For 11 crystals of space group P1 that contain oxygen, the band gap, mean nearest-neighbour distance and effective hole mass were calculated with r2SCAN in VASP and are given below.

\begin{tabular}{lrrr}
\hline
crystal & band gap (eV) & mean nearest-neighbour distance (Å) & hole mass (mₑ) \\
\hline
Ta3VO10 & 2.302 & 1.842 & 3.91 \\
HfSi2GeO8 & 4.545 & 1.784 & 3.20 \\
Sc2TaNbO8 & 3.494 & 1.944 & 2.54 \\
ScInSiGeO7 & 3.987 & 1.753 & 2.16 \\
TaNbO5 & 3.111 & 1.926 & 2.03 \\
HfTi7O16 & 2.799 & 1.898 & 1.59 \\
SiGeS3O & 3.178 & 1.908 & 1.41 \\
MgZnCdO3 & 1.510 & 1.997 & 0.85 \\
MgZn2CdO4 & 1.346 & 1.974 & 0.78 \\
MgZnCd2O4 & 0.963 & 2.025 & 0.63 \\
MgZn3Cd2O6 & 0.960 & 2.003 & 0.60 \\
\hline
\end{tabular}

Across the table, the effective hole mass largely falls as the mean nearest-neighbour distance rises. Sc2TaNbO8 and HfTi7O16 do not follow this: Sc2TaNbO8 has the larger mean nearest-neighbour distance (1.944 Å against 1.898 Å), but its effective hole mass is larger (2.54 mₑ against 1.59 mₑ).

Ta3VO10 versus ScInSiGeO7 is a further counterexample: the mean nearest-neighbour distance is larger for Ta3VO10 (1.842 Å against 1.753 Å), whereas the effective hole mass is larger for Ta3VO10 (3.91 mₑ against 2.16 mₑ). In the table, ScInSiGeO7 has the smallest mean nearest-neighbour distance, 1.753 Å, and MgZnCd2O4 the largest, 2.025 Å.